The table below gives calculated Fermi velocities for 13 crystals of four elements, obtained with revPBE as implemented in SIESTA. Before these calculations, all geometries had been optimised using PBE. The column giving mean atomic mass is obtained from each formula and is not an outcome of the calculations.

| crystal | mean atomic mass (u) | mean Fermi velocity (×10⁵ m/s) |
|---|---|---|
| CrMoCN (R3m) | 43 | 3.38 |
| TiVSnC (P3m1) | 57 | 1.86 |
| AlGaSbN (Pmm2) | 58 | 7.65 |
| AlFeNiRu (F-43m) | 61 | 2.49 |
| ZnSiSbP (Pmm2) | 62 | 3.10 |
| ZnGeSbP (Pmm2) | 73 | 3.67 |
| ZnCdFeNi (Pmm2) | 73 | 3.47 |
| HfMoCN (R3m) | 75 | 5.07 |
| YNbZnNi (Pm) | 76 | 1.90 |
| YNbZnPd (Pm) | 88 | 1.80 |
| NiPtSiGe (P4mm) | 89 | 5.92 |
| ZnPbSbP (Pmm2) | 106 | 4.25 |
| YNbZnPt (Pm) | 111 | 2.49 |

The values of Fermi velocity span from 1.80 ×10⁵ m/s (YNbZnPd) up to 7.65 ×10⁵ m/s (AlGaSbN). Across these entries, mean atomic mass does not follow Fermi velocity in any obvious way. Taking only the 3 crystals that contain nitrogen, the mean Fermi velocity comes to 5.37 ×10⁵ m/s. The other crystals give a mean of 3.10 ×10⁵ m/s.